This entry gives the calculated band gap and lattice parameter a for 7 crystals of space group P3m1 that contain bismuth, obtained with WC in SIESTA.

```json
[
  {"crystal": "CaMg2BiP", "band gap (eV)": 0.6, "a (Å)": 4.5029},
  {"crystal": "AlGaBi2", "band gap (eV)": 0.0, "a (Å)": 4.5018},
  {"crystal": "Cu7Ag2Sn2Bi", "band gap (eV)": 0.0, "a (Å)": 4.4424},
  {"crystal": "Ga5InBi3As3", "band gap (eV)": 0.0, "a (Å)": 4.3038},
  {"crystal": "Ga2InBiAs2", "band gap (eV)": 0.0, "a (Å)": 4.2402},
  {"crystal": "LuYBi2O6", "band gap (eV)": 1.8, "a (Å)": 3.7143},
  {"crystal": "CuBiNF", "band gap (eV)": 0.4, "a (Å)": 3.4069}
]
```

The table places CaMg2BiP at the top in lattice parameter a with 4.5029 Å and CuBiNF at the bottom with 3.4069 Å. The table reveals no clear link between the band gap and the lattice parameter a.